## Point defects in crystals that contain germanium: maximum atomic spin moment and gap between filled and empty levels

The maximum atomic spin moment and gap between filled and empty levels of 10 point defects in crystals that contain germanium were calculated with HSE06. The program was the unnamed code. The results are in the table. The structures used here come from an earlier relaxation with r2SCAN.

| crystal | crystal structure | defect | max. spin moment of an atom (μB) | gap between filled and empty levels (eV) |
|---|---|---|---|---|
| Si3GeO8 | C2 | Ga-doped, cell of 48 atoms | 0.23 | 0.370 |
| Si5GeN8 | I-4 | 20% Al | 0.11 | 0.000 |
| Ge2SnN4 | P2_1/m | Sn vacancy, cell of 27 atoms | 0.65 | 1.417 |
| LiGe2N3 | Cmc2_1 | Ge vacancy, cell of 35 atoms | 1.18 | 0.917 |
| GeO2 | Pbcn | B-doped, cell of 24 atoms | 0.63 | 1.857 |
| SiGe3Sn2N8 | R3m | Sn vacancy (4-fold site), cell of 27 atoms | 0.69 | 0.000 |
| GeNi2O4 | spinel | Cl-doped, cell of 56 atoms | 1.74 | 1.020 |
| InAgGeSe4 | I-4 | In vacancy, cell of 34 atoms | 0.29 | 1.028 |
| GeTe | R3m | V-doped, cell of 32 atoms | 2.79 | 0.858 |
| ZnGeN2 | Pna2_1 | Cu-doped, cell of 32 atoms | 0.69 | 1.994 |

Of all the crystals, V-doped GeTe has the largest maximum atomic spin moment. It is 2.79 μB. At the other end stands Si5GeN8 with 20% Al, with 0.11 μB. Sort the crystals by maximum atomic spin moment. The gap between filled and empty levels then rises and falls without a clear trend. Now group the crystals. Those that contain silicon number 3. Their maximum atomic spin moment averages 0.34 μB, against 1.14 μB for the others.